Using rev-vdW-DF2 in VASP 6.6.1, we computed the mean nearest-neighbour distance and band gap of 8 single layers. The table summarizes what came out.

| crystal | mean nearest-neighbour distance (Å) | band gap (eV) |
|---|---|---|
| Cd3Br4Cl2 | 2.7251 | 3.310 |
| WMoTeSeS2 | 2.4863 | 1.380 |
| MnBi2Te4 | 2.9857 | 0.611 |
| HfTiS6 | 2.2995 | 0.578 |
| GeBi2Te3Se | 2.9694 | 0.000 |
| CrSbS3 | 2.4106 | 0.000 |
| SnTeSe | 2.8386 | 0.000 |
| HgSiS3 | 2.4514 | 0.000 |

The mean nearest-neighbour distance spans a range from 2.2995 Å for HfTiS6 up to 2.9857 Å for MnBi2Te4. There is no clear connection here between band gap and mean nearest-neighbour distance.